Table of densities for crystals that contain chlorine

I used the unnamed code with r2SCAN+rVV10 to calculate the densities for 8 crystals that contain chlorine. The table gives the values I obtained. The mean atomic mass in the table is not a result of my calculations. It follows directly from the formula of each crystal.

| crystal | density (g/cm³) | mean atomic mass (u) |
|---|---|---|
| YCuCl4 (I-4) | 3.72 | 49.0 |
| Tl2PbCl4 (P4/mmm) | 5.56 | 108.3 |
| AuSbCl4 (P4/mmm) | 4.34 | 76.8 |
| Cs2AgAuCl6 (I4/mmm) | 4.57 | 78.3 |
| ZrHgCl6 (P4/mmm) | 4.79 | 63.1 |
| SrCl2 (R3m) | 2.85 | 52.8 |
| ScCl3 (R-3) | 2.46 | 37.8 |
| CrCl3 (C2/m) | 2.96 | 39.6 |

When I compared the mean atomic mass with the density, a higher mean atomic mass was most of the time linked to a higher density. I noticed at least one case that does not fit. With 76.8 u, the mean atomic mass of AuSbCl4 is higher than the 63.1 u of ZrHgCl6, but the density of AuSbCl4 is lower, at 4.34 g/cm³ against 4.79 g/cm³. Although the atoms of AuSbCl4 are heavier, it is less dense than ZrHgCl6 because they take up more room, 29.4 Å³ per atom against 21.9 Å³. Since density is the mean atomic mass over the volume per atom, this fully explains the difference. The density ranges from 2.46 g/cm³ for ScCl3 to 5.56 g/cm³ for Tl2PbCl4.